## A table of density and volume per atom for crystals that contain boron

I calculated the density and volume per atom of 9 crystals that contain boron with PET-OMat-S. The program used was UPET 0.3.1. The results are collected in the table. The calculations did not produce the mean atomic mass. It was worked out from the formula.

```
crystal        structure  mean atomic mass (u)  density (g/cm³)  volume per atom (Å³)
ZrB12              Fm-3m                  17.0             3.62                 7.805
GaIn3BN5             R3m                  49.5             6.22                13.220
Li3CuB4C4           P2/m                  14.6             3.05                 7.975
GaIn2BAs4            I-4                  76.2             5.43                23.307
WB2             P6_3/mmc                  68.5            12.31                 9.236
In2BN3              P3m1                  47.1             6.15                12.713
ScB2              P6/mmm                  22.2             3.66                10.061
Fe2CoNiB2           Pma2                  41.8             7.82                 8.883
Sc3Al3Ga5BN12       P31m                  31.0             4.43                11.609
```

- The volume per atom ranges from 7.805 Å³ for ZrB12 to 23.307 Å³ for GaIn2BAs4.
- The mean atomic mass and the volume per atom seem to rise together. There may be exceptions to this.
- The trend does not hold for WB2 and In2BN3. WB2 has a mean atomic mass of 68.5 u, while In2BN3 has 47.1 u. However, WB2 has a volume per atom of 9.236 Å³, which is smaller than the 12.713 Å³ of In2BN3.
- Of the crystals in the table, 3 contain indium. Their mean volume per atom is 16.413 Å³. The mean volume per atom of all others is 9.261 Å³.

These results do not prove that the crystals can be made. Some of the crystals exist only on paper.